# Comparing point defects in crystals that contain selenium by defect formation energy, outward shift of the neighbours and gap between filled and empty levels

In this example, Quantum ESPRESSO and PBEsol were used to calculate the defect formation energy, outward shift of the neighbours and gap between filled and empty levels for 13 point defects in crystals that contain selenium, and the results are collected in the table below.

```
crystal       crystal structure                                                                                       defect  defect formation energy (eV)  mean outward shift of neighbours (Å)  gap between filled and empty levels (eV)
ZnSe                   wurtzite                                                                 Se vacancy, cell of 35 atoms                         3.523                                -0.315                                       1.5
ZrSeF2                   P4/mmm                                                                 Zr vacancy, cell of 31 atoms                         4.855                                 0.391                                       1.1
Zn4Te2SeS                 P-42m                                                           Te-on-S antisite, cell of 32 atoms                         0.680                                 0.241                                       1.0
Cd2SeS                      R3m                                                           S-on-Se antisite, cell of 28 atoms                        -0.164                                -0.087                                       0.6
Cd4Se3S                   P-43m                                                           S-on-Se antisite, cell of 32 atoms                        -0.125                                -0.087                                       0.6
Cd3Hg2Te3Se2                R3m                                         Se vacancy (next to 1 Cd and 3 Hg), cell of 29 atoms                         1.449                                 0.057                                       0.4
HgSe                zinc blende                                                                 Se vacancy, cell of 31 atoms                         1.161                                -0.077                                       0.2
Zn2SeS                     P3m1  Zn vacancy (next to 3 S and 1 Se), +3% biaxial strain in the (0001) plane, cell of 35 atoms                         3.606                                 0.034                                       0.0
BaCu2Se2                 I4/mmm                                                          Cu-on-Se antisite, cell of 25 atoms                         3.096                                -0.282                                       0.0
Cd3Hg3Se4S2                P3m1                                                   Hg vacancy (site 2 of 3), cell of 35 atoms                         2.085                                -0.263                                       0.0
Cr2CdSe4                 spinel                                                                 Cr vacancy, cell of 27 atoms                         2.809                                 0.072                                       0.0
Hg2SeS                    P-4m2                                                           Hg-on-S antisite, cell of 32 atoms                         1.790                                 0.292                                       0.0
ZnIn2Se4                    I-4                                            Zn-on-In antisite (site 1 of 2), cell of 35 atoms                         0.865                                -0.142                                       0.0
```

Looking down the column, the Zr vacancy in ZrSeF2 has the largest outward shift of the neighbours in the table (0.391 Å), while the Se vacancy in ZnSe has the smallest (-0.315 Å). Comparing gap between filled and empty levels and outward shift of the neighbours in this table, no clear relation between the two appears.

The defects are neutral, and their energies are for atoms exchanged with the pure elements.